Crystals of space group P3m1 that contain sulfur and their band gap and lattice parameter a

The table that follows gathers 15 crystals of space group P3m1 that contain sulfur together with their band gap and lattice parameter a. The values are not measured but calculated, with LDA as implemented in Quantum ESPRESSO 7.5.

```
crystal     band gap (eV)  a (Å)
Pb3TeSeS              0.2   4.30
Cd6Te2SeS3            0.0   4.26
Hg3TeS2               0.0   4.25
CdHgSeS               0.0   4.18
Cd2SeS                0.6   4.16
Hg4SeS3               0.0   4.16
CdZnS2                1.3   3.89
SnSeS                 0.5   3.72
HfTeS                 0.0   3.68
Hf2Se3S               0.2   3.64
GeSeS                 0.0   3.47
SiSeS                 0.5   3.35
HfMoTeS3              0.0   3.28
Mo2TeSeS2             0.2   3.24
ReWSeS3               0.0   3.11
```

- The largest lattice parameter a in the table belongs to Pb3TeSeS and the smallest to ReWSeS3.
- I have looked for a pattern linking lattice parameter a and band gap in these data and found none that is clear.
- Similar lattice parameters a do not imply similar band gaps, as CdHgSeS and Cd2SeS show: 4.18 Å and 4.16 Å in lattice parameter a, but 0.0 eV and 0.6 eV in band gap.

The band gaps reported here come from LDA, which usually underestimates them compared with measurement.